# A survey of maximum atomic spin moment, change in volume per atom and distance to the site's neighbours in aluminium-doped crystals

Below, 9 aluminium-doped crystals are compared by their maximum atomic spin moment, change in volume per atom and distance to the site's neighbours, each calculated with PBEsol as implemented in VASP 6.6.1.

| crystal | crystal structure | defect | max. spin moment of an atom (μB) | change in volume (%) | mean distance to neighbours (Å) |
|---|---|---|---|---|---|
| CoMoSi | half-Heusler | Al-doped, cell of 24 atoms | 0.000 | 1.688 | 2.426 |
| Ge3Sn3N8 | R-3m | Al-doped, cell of 28 atoms | 0.080 | 0.216 | 1.944 |
| TiSnO4 | F-43m | Al-doped, cell of 24 atoms | 0.162 | -1.398 | 1.737 |
| TiZnO3 | R3c | Al-doped, cell of 40 atoms | 0.206 | -0.854 | 1.930 |
| Cs2Mg2I3Br3 | P-6m2 | Al-doped, cell of 30 atoms | 0.235 | 0.213 | 2.795 |
| Na2GeO3 | Cmc2_1 | Al-doped, cell of 36 atoms | 0.335 | 0.142 | 1.765 |
| CrO2 | P4_2/mnm | Al-doped, cell of 24 atoms | 2.001 | -0.800 | 1.891 |
| CdFe2O4 | I4_1/amd | Al-doped, cell of 28 atoms | 3.734 | -1.056 | 1.930 |
| Mn2SiS4 | Pnma | Al-doped, cell of 28 atoms | 4.245 | -1.966 | 2.440 |

Looking down the table, the crystals with a larger maximum atomic spin moment mostly show a smaller change in volume per atom. Al-doped Na2GeO3 does not fit this tendency: its maximum atomic spin moment is larger than that of Al-doped TiSnO4 (0.335 μB against 0.162 μB), yet its change in volume per atom is larger (0.142 % against -1.398 %). Of all entries, Al-doped CoMoSi shows the largest change in volume per atom, 1.688 %, and Al-doped Mn2SiS4 the smallest, -1.966 %.